Computed substitution energy and change in volume per atom for tin-doped crystals that contain nitrogen

We consider 9 tin-doped crystals that contain nitrogen. Their substitution energy and change in volume per atom were calculated at the PET-OMat-S level with UPET 0.3.1 and are listed in the table.

| crystal | crystal structure | defect | substitution energy (eV) | change in volume (%) |
|---|---|---|---|---|
| ZrTi2N3 | P-3m1 | Sn-doped, cell of 24 atoms | 6.41 | 2.732 |
| Ge3N4 | Fd-3m | Sn-doped, cell of 28 atoms | 1.07 | 2.708 |
| Al2Ga3N5 | Cm | Sn-doped, cell of 30 atoms | 3.89 | 2.563 |
| ZrSi2Ge3N8 | Imm2 | Sn-doped, cell of 28 atoms | 0.95 | 2.540 |
| Hf2Ti5N7 | C2/m | Sn-doped, cell of 28 atoms | 6.43 | 2.295 |
| HfWN2 | P-6m2 | Sn-doped, cell of 36 atoms | 3.66 | 1.851 |
| NbN | WC type | Sn-doped, cell of 36 atoms | 4.89 | 1.377 |
| Al2GaInN4 | P-42m | Sn-doped, +1% biaxial strain in the (001) plane, cell of 32 atoms | 1.75 | 1.262 |
| YSc4InN6 | Cm | Sn-doped, cell of 24 atoms | 5.15 | 0.950 |

The values of the substitution energy span a range between Sn-doped ZrSi2Ge3N8, at 0.95 eV, and Sn-doped Hf2Ti5N7, at 6.43 eV. For these crystals, knowing the change in volume per atom says little about the substitution energy. The change in volume per atom hardly distinguishes Sn-doped Al2Ga3N5 from Sn-doped ZrSi2Ge3N8, with 2.563 % and 2.540 %. Their substitution energies, however, are 3.89 eV and 0.95 eV.

Defect energies are for neutral defects, with atoms exchanged with the pure elements.